Band gap and density across a set of crystals that contain oxygen

Using LDA calculations run in VASP 6.6.1, the band gap and density were determined for 12 crystals that contain oxygen. The results are shown below.

```
crystal          band gap (eV)  density (g/cm³)
H4CN2O (P1)               3.81              1.3
SiO2 (P-1)                5.33              1.9
SiO2 (P4_32_12)           5.47              2.4
Rb2O3 (I-43d)             0.00              4.1
CsMgBiO3 (Cm)             2.61              5.4
BaTiO3 (R3m)              2.41              6.2
ZrO2 (fluorite)           3.33              6.4
SnO2 (Pnnm)               1.09              7.0
CdO (rock salt)           0.00              8.6
EuO (rock salt)           0.00              9.5
PbO (P4/nmm)              1.03              9.8
Ag3O (P-31m)              0.00              9.9
```

On the whole, the band gap runs against the density, with crystals of higher density mostly showing a smaller band gap. A counterexample is provided by SnO2, whose density of 7.0 g/cm³ is higher than the 4.1 g/cm³ of Rb2O3, while its band gap of 1.09 eV is larger than that of Rb2O3, which is 0.00 eV. The density ranges from 1.3 g/cm³ for H4CN2O to 9.9 g/cm³ for Ag3O. It is well established that LDA usually gives band gaps smaller than those measured. Because LDA usually gives slightly smaller volumes than measured, the densities it yields are slightly too high.